For 8 crystals that contain gadolinium we calculated the transverse speed of sound, Poisson's ratio and mean nearest-neighbour distance with SevenNet-l3i5 in SevenNet 0.13.0, and the table collects those values.

\begin{tabular}{lrrrr}
\hline
crystal & structure & transverse speed of sound (km/s) & Poisson's ratio & mean nearest-neighbour distance (Å) \\
\hline
GdAlGa2O6 & Cm & 3.02 & 0.319 & 1.886 \\
Gd2LuScO6 & P2\_1/c & 2.97 & 0.303 & 2.161 \\
GdNbS4 & C2/c & 2.34 & 0.329 & 2.448 \\
GdY2Fe9 & R3m & 1.99 & 0.365 & 2.597 \\
GdP & rock salt & 2.58 & 0.281 & 2.864 \\
Gd2PSe & R-3m & 2.39 & 0.251 & 2.866 \\
GdSb & rock salt & 1.88 & 0.296 & 3.135 \\
GdBi & rock salt & 1.46 & 0.318 & 3.204 \\
\hline
\end{tabular}

There's a tendency here in the other direction. Where the mean nearest-neighbour distance is larger, the transverse speed of sound is usually lower. Against the trend, GdP has a larger mean nearest-neighbour distance than GdNbS4, 2.864 Å against 2.448 Å, and a transverse speed of sound that is higher, 2.58 km/s against 2.34 km/s. Among these crystals, GdAlGa2O6 has the highest transverse speed of sound, 3.02 km/s, while GdBi has the lowest, 1.46 km/s.